### Calculated surface energy and mean nearest-neighbour distance for films with (010) faces that contain selenium

The surface energy and mean nearest-neighbour distance of 13 films with (010) faces that contain selenium were calculated with PBEsol in the unnamed code and are gathered in the table that follows.

```
crystal             crystal structure    film  surface energy (J/m²)  mean nearest-neighbour distance (Å)
SnPb4Se5(010)                    R-3m   4.3 Å                   0.27                               2.7908
Bi2Se3(010)                      Pnma   4.1 Å                   0.27                               2.6854
Sc2GeTe2Se2(010)                 Imm2  11.4 Å                   0.29                               2.6660
Pb5Te2Se2S(010)                   R3m   8.8 Å                   0.34                               2.8567
AgSbSe(010)                      Pnma  10.7 Å                   0.37                               2.5629
Li3AlGa2Se3S3(010)                 Cm  16.5 Å                   0.39                               2.4111
Sb4Te5Se(010)                      Cm   6.3 Å                   0.42                               2.7934
Mg2CdSe3(010)                      Cc  19.0 Å                   0.43                               2.5575
PtTeSe(010)                        Cm   3.9 Å                   0.58                               2.4518
PdSeS(010)                     Pca2_1  11.7 Å                   0.60                               2.2666
Mg6Se5S(010)                     C2/m  17.2 Å                   0.80                               2.6247
NaLiAl2Se4(010)                C222_1   9.6 Å                   0.94                               2.4741
FeAsSe(010)                    P2_1/c  14.5 Å                   1.33                               2.2830
```

As a rule, though with exceptions, a crystal whose surface energy is higher has a smaller mean nearest-neighbour distance. Among the crystals that break the pattern are Mg6Se5S(010) and Li3AlGa2Se3S3(010), where a higher surface energy for Mg6Se5S(010) (0.80 J/m² against 0.39 J/m²) goes with a larger mean nearest-neighbour distance (2.6247 Å against 2.4111 Å).